For 14 point defects in crystals that contain fluorine, the maximum atomic spin moment, distance to the site's neighbours, gap between filled and empty levels and change in volume per atom were calculated with PBEsol, using the unnamed plane-wave code, and are summarised in the table.

| crystal | crystal structure | defect | max. spin moment of an atom (μB) | mean distance to neighbours (Å) | gap between filled and empty levels (eV) | change in volume (%) |
|---|---|---|---|---|---|---|
| LuYO2F2 | R3m | S-doped, cell of 24 atoms | 0.4 | 2.8674 | 0.000 | 11.4 |
| PbClF | Pmmn | Se-doped, −2% biaxial strain in the (100) plane, cell of 24 atoms | 0.4 | 2.8039 | 0.000 | 4.8 |
| K2MgZnF6 | Fm-3m | 25% Tl | 0.2 | 2.2883 | 0.202 | 6.0 |
| CdF2 | I4/mmm | 2.5% O, −1.2% biaxial strain in the (001) plane | 0.6 | 2.2786 | 0.000 | 0.1 |
| LiF | rock salt | Pd-doped, cell of 54 atoms | 0.7 | 2.2559 | 0.000 | 4.3 |
| NiF2 | rutile | Se-doped, −0.8% biaxial strain in the (001) plane, cell of 24 atoms | 1.6 | 2.2021 | 0.055 | 2.6 |
| K2NaAlF6 | Fm-3m | Hg-doped, cell of 40 atoms | 0.3 | 2.1438 | 0.000 | 5.9 |
| MnF2 | P4_2/mnm | Fe-doped, cell of 24 atoms | 4.1 | 2.0759 | 0.213 | -1.0 |
| Li4Co3OF8 | Cm | Mn-doped, cell of 48 atoms | 3.2 | 2.0279 | 0.143 | 0.4 |
| CrF2 | P2_1/c | 4.17% O, −1.2% biaxial strain in the (100) plane | 3.0 | 1.9195 | 0.267 | -3.0 |
| MnNiF6 | R-3 | Ti-doped, cell of 32 atoms | 2.6 | 1.8666 | 0.894 | 2.5 |
| CsBe2BO3F2 | R32 | P-doped, cell of 36 atoms | 0.2 | 1.8284 | 1.115 | 4.2 |
| CsKAs2F12 | P-1 | 16.7% Si | 0.2 | 1.6919 | 0.099 | -0.7 |
| CsAs4F13 | I-4 | O-doped, cell of 36 atoms | 0.2 | 1.6585 | 0.789 | 5.6 |

Among the 3 crystals that contain caesium, the gap between filled and empty levels averages 0.668 eV, against 0.161 eV among the others. On the whole, the gap between filled and empty levels is smaller where the distance to the site's neighbours is larger, although the tendency is not strict. An exception is seen for K2MgZnF6 with 25% Tl and Hg-doped K2NaAlF6: K2MgZnF6 with 25% Tl has the larger distance to the site's neighbours of the two (2.2883 Å against 2.1438 Å), yet its gap between filled and empty levels is larger (0.202 eV against 0.000 eV).